Formation energy, density of states near the Fermi level and lattice parameter c of crystals of space group P-6 that contain boron, computed values

For 7 crystals of space group P-6 that contain boron, the formation energy, density of states near the Fermi level and lattice parameter c given here were obtained from PBEsol calculations carried out with VASP. The mean atomic mass is fixed by the formula of each crystal and is therefore not a calculated quantity.

```
crystal	formation energy (eV/atom)	mean atomic mass (u)	DOS within 0.2 eV of the Fermi level (states/eV per atom)	c (Å)
Zr6SiSnB	-0.602	78.33	0.72	3.6044
Sc6SiSnB	-0.493	47.48	1.52	3.5997
Hf6SiSnB	-0.554	136.50	0.51	3.5361
Ti6SiSnB	-0.581	49.42	0.61	3.3376
TlPd6BBi	-0.200	118.08	0.35	3.1864
InPd6BBi	-0.300	108.13	0.33	3.1626
Cr6SiSnB	-0.057	52.18	0.89	2.9549
```

The formation energy and the lattice parameter c tend to move in opposite directions: where the formation energy is higher, the lattice parameter c is mostly smaller. This is not without exceptions. Sc6SiSnB, whose formation energy of -0.493 eV/atom is higher than that of Ti6SiSnB (-0.581 eV/atom), has a lattice parameter c of 3.5997 Å, which is larger than the 3.3376 Å of Ti6SiSnB.